## Crystals of three elements: mean nearest-neighbour distance and density

For 11 crystals of three elements the calculated mean nearest-neighbour distance and density are given below. The calculations used PBE and were run in CP2K 2026.2. Unlike the other columns, the mean atomic mass is taken from the formula rather than calculated.

```
crystal	mean atomic mass (u)	mean nearest-neighbour distance (Å)	density (g/cm³)
MnGaPt2 (Heusler)	129	2.70	14.1
Hf2NiCu (Amm2)	120	2.65	11.9
Pt2NCl (P4_2)	110	2.02	8.7
IrRuSi2 (Pmn2_1)	87	2.44	10.5
FeSbAs (Pmn2_1)	84	2.45	7.7
ZnCd3S4 (P-4m2)	66	2.50	4.5
AlRu2Si (P4/mmm)	64	2.55	8.2
Y2SeO2 (I4/mmm)	58	2.45	5.3
BiVO4 (C2/c)	54	1.91	7.0
PbCO3 (Pnma)	53	1.56	6.3
TaSi3C4 (P3m1)	39	1.92	5.7
```

In most pairs of crystals, the one with the higher mean atomic mass also has the larger mean nearest-neighbour distance. The tendency does not hold for Pt2NCl and AlRu2Si. Although Pt2NCl has the higher mean atomic mass, 110 u compared with 64 u, its mean nearest-neighbour distance of 2.02 Å is smaller than the 2.55 Å of AlRu2Si. The largest mean nearest-neighbour distance in the table belongs to MnGaPt2 (2.70 Å), the smallest to PbCO3 (1.56 Å).